The density and mean nearest-neighbour distance given here for 15 crystals that contain carbon are results of SevenNet-0 calculations carried out with SevenNet 0.13.0. Mean atomic masses are taken from the chemical formula and are not results of the calculations.

\begin{tabular}{lrrrr}
\hline
crystal & structure & density (g/cm³) & mean nearest-neighbour distance (Å) & mean atomic mass (u) \\
\hline
KB2C6 & Amm2 & 1.740 & 1.6116 & 14.75 \\
KCNO & R3m & 1.629 & 1.6153 & 20.28 \\
Cs2LiMnC6N6 & Fm-3m & 2.569 & 1.6258 & 30.24 \\
Ti5CN4 & Immm & 5.255 & 2.1259 & 30.74 \\
SrZrC4 & C2/m & 4.402 & 1.6882 & 37.81 \\
HfSi3C4 & P3m1 & 5.521 & 1.9121 & 38.85 \\
WSi3C4 & P3m1 & 5.977 & 1.9087 & 39.52 \\
Nb2CN & Imma & 7.808 & 2.2051 & 52.96 \\
Hf2CN4 & P-3m1 & 8.220 & 1.7188 & 60.72 \\
ZrHfCN & P2/m & 9.869 & 2.3082 & 73.93 \\
Ta3VC4 & C2/m & 12.409 & 2.1799 & 80.23 \\
NbW2CN2 & P3m1 & 12.867 & 2.1555 & 83.44 \\
Hf3C2N & Immm & 12.935 & 2.2946 & 95.58 \\
HfTa5C6 & C2/m & 13.973 & 2.2412 & 96.28 \\
HfTaCN & R3m & 13.844 & 2.2351 & 96.36 \\
\hline
\end{tabular}

The mean nearest-neighbour distance ranges from 1.6116 Å for KB2C6 to 2.3082 Å for ZrHfCN. A tendency is seen for the mean nearest-neighbour distance to be larger in crystals whose density is higher. This does not hold for Hf2CN4 and Ti5CN4. The density of Hf2CN4 is higher, 8.220 g/cm³ against 5.255 g/cm³, while its mean nearest-neighbour distance is smaller, 1.7188 Å against 2.1259 Å.